**Films that contain germanium: work function and density of states near the Fermi level**

Using CP2K 2026.2 with PBEsol, we calculated the work function and density of states near the Fermi level of 7 films that contain germanium. The results are tabulated here. Crystal structures were relaxed beforehand with r2SCAN.

\begin{tabular}{lrrrr}
\hline
crystal & crystal structure & film & work function (eV) & DOS within 0.2 eV of the Fermi level (states/eV per atom) \\
\hline
Cu3Ge(10-11) & P6\_3/mmc & 12.2 Å & 4.7 & 0.32 \\
PdIrGe2(010) & Pmc2\_1 & 6.2 Å & 4.5 & 0.33 \\
CoNiSi3Ge(11-20) & R3m & 7.6 Å & 5.0 & 0.46 \\
NiRuSiGe(100) & P2\_1 & 4.6 Å & 4.6 & 0.65 \\
YPt2Ge2(110) & P4/nmm & 6.3 Å & 4.4 & 0.68 \\
LaPd2Ge2(100) & I4/mmm & 6.5 Å & 3.8 & 0.86 \\
LaScGe(100) & I4/mmm & 4.3 Å & 2.7 & 1.18 \\
\hline
\end{tabular}

We find the lowest density of states near the Fermi level for Cu3Ge(10-11), 0.32 states/eV per atom, and the highest for LaScGe(100), 1.18 states/eV per atom. Crystals with a higher density of states near the Fermi level tend to have a smaller work function. An exception is CoNiSi3Ge(11-20), whose density of states near the Fermi level of 0.46 states/eV per atom exceeds that of Cu3Ge(10-11) (0.32 states/eV per atom), yet whose work function (5.0 eV) is larger than that of Cu3Ge(10-11) (4.7 eV).